We calculated the minimum direct gap and formation energy of 7 crystals of space group I4/mmm that contain fluorine with LDA. The runs were done in SIESTA. The table shows the results.

```
crystal,minimum direct gap (eV),formation energy (eV/atom)
K2MgF4,6.9,-3.51
Ba3Sc2O5F2,4.2,-3.89
Ba3Y2O5F2,3.6,-3.77
Ba3In2O5F2,2.7,-2.93
CsBrF,2.4,-2.30
Cd3Br4F2,1.8,-1.37
NaBrF,0.8,-2.08
```

The formation energy and the minimum direct gap tend to move in opposite directions. A higher formation energy mostly goes with a smaller minimum direct gap. One exception is K2MgF4. It has a higher formation energy than Ba3Sc2O5F2 (−3.51 eV/atom against −3.89 eV/atom), but a larger minimum direct gap (6.9 eV against 4.2 eV). The minimum direct gap is largest for K2MgF4 (6.9 eV) and smallest for NaBrF (0.8 eV). Mean minimum direct gap of the 3 crystals that contain bromine: 1.7 eV. Mean minimum direct gap of the others: 4.4 eV.